# Crystals of space group I4mm and their bulk modulus, shear modulus and density

The following table gives the bulk modulus, shear modulus and density of 17 crystals of space group I4mm, as calculated with PET-OMat-S in UPET. The column for the mean atomic mass was determined by the formula of each compound, not by the calculations.

| crystal | mean atomic mass (u) | bulk modulus (GPa) | shear modulus (GPa) | density (g/cm³) |
|---|---|---|---|---|
| MnCoNi | 57.52 | 95.1 | 108.17 | 9.0 |
| CoNiRu | 72.90 | 187.4 | 111.54 | 10.3 |
| Mn4Fe3Co4Ni4Cu | 57.58 | 158.9 | 58.84 | 8.1 |
| Zn2Fe3RuGe2 | 68.08 | 127.5 | 44.22 | 8.9 |
| Hf2Ti2NbN5 | 61.57 | 261.1 | 126.54 | 9.4 |
| CoNiCu | 60.39 | 174.8 | 77.18 | 9.0 |
| Sr4H4BrCl3 | 45.06 | 35.9 | 22.16 | 3.6 |
| FeCo8Se3S5 | 54.38 | 122.0 | 44.62 | 6.1 |
| ZrHf2CN2 | 81.37 | 241.2 | 154.80 | 11.1 |
| NaLiGaH2 | 20.33 | 30.0 | 18.23 | 2.6 |
| ZrTiAl6 | 37.62 | 101.5 | 75.01 | 3.8 |
| HfTi3NbN5 | 48.50 | 270.5 | 139.33 | 7.7 |
| Fe2Co2Au3 | 117.21 | 148.8 | 36.93 | 13.6 |
| Co3Ni2Pd2 | 72.43 | 182.0 | 79.07 | 9.9 |
| Ta3Nb4N7 | 72.32 | 297.3 | 107.15 | 10.9 |
| NbVWSi6 | 55.13 | 178.2 | 127.56 | 6.6 |
| VAlMo | 57.96 | 162.5 | 65.85 | 6.4 |

On the whole, the density increased with the mean atomic mass, so that crystals with a higher mean atomic mass mostly had a higher density. A comparison of VAlMo and MnCoNi gave a contrary result: VAlMo had a higher mean atomic mass (57.96 u, against 57.52 u for MnCoNi), but its density was lower (6.4 g/cm³, against 9.0 g/cm³). The heavier atoms of VAlMo were outweighed by the space they occupied, 14.95 Å³ per atom against 10.61 Å³ for MnCoNi, and this made VAlMo the less dense crystal. The highest density in the table was found for Fe2Co2Au3 (13.6 g/cm³), the lowest for NaLiGaH2 (2.6 g/cm³). Calculations of this kind did not establish whether all of these crystals could be made, and some of them existed only on paper.